For 9 crystals that contain strontium, the table gives density, electronic permittivity and median optical transition energy as calculated with PBEsol in VASP. The column of mean atomic mass follows from the formula alone.

```json
[
  {"crystal": "SrBi2O6 (P-31m)", "density (g/cm³)": 6.929, "electronic relative permittivity": 4.47, "mean atomic mass (u)": 66.84, "median optical transition energy (eV)": 6.807},
  {"crystal": "SrSnO3 (I4/mcm)", "density (g/cm³)": 6.367, "electronic relative permittivity": 4.42, "mean atomic mass (u)": 50.87, "median optical transition energy (eV)": 8.289},
  {"crystal": "SrSnO3 (Imma)", "density (g/cm³)": 6.353, "electronic relative permittivity": 4.43, "mean atomic mass (u)": 50.87, "median optical transition energy (eV)": 8.291},
  {"crystal": "Sr2ZrSnO6 (P4/mmm)", "density (g/cm³)": 5.806, "electronic relative permittivity": 4.35, "mean atomic mass (u)": 48.12, "median optical transition energy (eV)": 8.113},
  {"crystal": "Sr2TaAlO6 (Fm-3m)", "density (g/cm³)": 6.764, "electronic relative permittivity": 4.40, "mean atomic mass (u)": 47.92, "median optical transition energy (eV)": 8.670},
  {"crystal": "SrCaSn2O6 (P4/mmm)", "density (g/cm³)": 5.791, "electronic relative permittivity": 4.23, "mean atomic mass (u)": 46.11, "median optical transition energy (eV)": 8.066},
  {"crystal": "SrCaZr2O6 (P4/mmm)", "density (g/cm³)": 4.832, "electronic relative permittivity": 4.66, "mean atomic mass (u)": 40.61, "median optical transition energy (eV)": 7.391},
  {"crystal": "SrTiO3 (cubic perovskite)", "density (g/cm³)": 5.152, "electronic relative permittivity": 6.36, "mean atomic mass (u)": 36.70, "median optical transition energy (eV)": 5.467},
  {"crystal": "SrSiO3 (cubic perovskite)", "density (g/cm³)": 5.554, "electronic relative permittivity": 3.98, "mean atomic mass (u)": 32.74, "median optical transition energy (eV)": 11.396}
]
```

The median optical transition energy and the electronic permittivity tend to move in opposite directions: a crystal whose median optical transition energy is higher usually has a lower electronic permittivity. Compare SrSnO3 (Imma) with SrCaSn2O6: SrSnO3 (Imma) has the higher median optical transition energy, 8.291 eV against 8.066 eV, and still its electronic permittivity (4.43) is higher than that of SrCaSn2O6 (4.23). The median optical transition energy is highest for SrSiO3 (11.396 eV) and lowest for SrTiO3 (5.467 eV).